Computed density, mean nearest-neighbour distance and effective electron mass of crystals that contain zinc

Below are 10 crystals that contain zinc with their density, mean nearest-neighbour distance and effective electron mass. Each value was calculated in ABINIT with PBEsol. Some of these crystals exist only on paper. The calculations do not show which ones can be made.

| crystal | structure | density (g/cm³) | mean nearest-neighbour distance (Å) | electron mass (mₑ) |
|---|---|---|---|---|
| Mg2ZnCdTe4 | P3m1 | 4.74 | 2.731 | 0.12 |
| Mg7ZnSe8 | Cmmm | 4.50 | 2.691 | 0.26 |
| Mg2ZnCdSe4 | P3m1 | 4.38 | 2.529 | 0.12 |
| Mg3Zn3TeSe5 | P31m | 4.34 | 2.491 | 0.12 |
| Zn2HgSe2S | I-4m2 | 6.21 | 2.431 | 0.05 |
| Zn2SeS | P3m1 | 4.83 | 2.359 | 0.13 |
| Sr2ZnN2 | I4/mmm | 4.82 | 2.096 | 0.34 |
| Sc4ZnCdO8 | F-43m | 4.69 | 2.071 | 0.39 |
| ScZn2Al3O8 | R-3m | 4.57 | 1.935 | 0.36 |
| Zn2Al2O5 | P6_3/mmc | 4.78 | 1.915 | 0.30 |

The largest mean nearest-neighbour distance belongs to Mg2ZnCdTe4 (2.731 Å). The smallest mean nearest-neighbour distance belongs to Zn2Al2O5 (1.915 Å). In most cases, the effective electron mass is smaller where the mean nearest-neighbour distance is larger. This is a tendency, not a rule. One exception is Mg7ZnSe8. It has a larger mean nearest-neighbour distance than Zn2HgSe2S (2.691 Å against 2.431 Å), but its effective electron mass is larger (0.26 mₑ against 0.05 mₑ).